We calculated the minimum direct gaps of 15 crystals of space group Pmm2 with HSE06@PBE, using GPAW 26.7.0, and collect the results here. Before these calculations, all structures had been relaxed with PBE+D3(BJ). Unlike the other columns, the mean atomic mass is taken from the formula rather than calculated.

| crystal | minimum direct gap (eV) | mean atomic mass (u) |
|---|---|---|
| La2HSe2I | 1.3 | 93.94 |
| Zr3HfSe8 | 1.5 | 90.33 |
| W3MoSe4S4 | 1.5 | 90.97 |
| W2SeS3 | 1.7 | 90.47 |
| Al3InB4N8 | 1.7 | 21.94 |
| W3MoS8 | 2.0 | 75.33 |
| Al2B2PN3 | 2.0 | 18.57 |
| Cd2Hg2I5Cl3 | 2.1 | 113.90 |
| MgSn5O6 | 2.2 | 59.49 |
| LiAuICl | 2.2 | 91.56 |
| ZnSn3O4 | 2.3 | 60.69 |
| Sn3PbO4 | 2.5 | 78.42 |
| In2BrClO2 | 3.3 | 62.83 |
| MgPbI2Br2 | 3.3 | 107.52 |
| MgZnI2Br2 | 3.5 | 83.88 |

Of all the crystals listed, MgZnI2Br2 has the largest minimum direct gap (3.5 eV) and La2HSe2I the smallest (1.3 eV). Sorting the crystals by minimum direct gap does not put them in any recognizable order of mean atomic mass. Averaged over the 3 crystals that contain bromine, the minimum direct gap is 3.4 eV. For the rest of the table it is 1.9 eV.

Whether all of these crystals can actually be made is not something these calculations tell us. Some exist only on paper.